## Density of states at the Fermi level and volume per atom of crystals of two elements

Listed here are 6 crystals of two elements together with their density of states at the Fermi level and volume per atom, each obtained from a PBE calculation in VASP 6.6.1.

```
crystal  structure  DOS at the Fermi level (states/eV per atom)  volume per atom (Å³)
Ge3C           R3m                                        0.135                 17.82
Si2C          C2/m                                        0.196                 13.40
VN        wurtzite                                        0.471                 10.74
AuBi4       P4/nbm                                        0.581                 30.27
NbMo          Cmmm                                        0.609                 16.79
HfN        WC type                                        0.885                 12.02
```

In this table, the density of states at the Fermi level and the volume per atom show no clear relation to each other. The volume per atom is largest for AuBi4 and smallest for VN, with values of 30.27 Å³ and 10.74 Å³.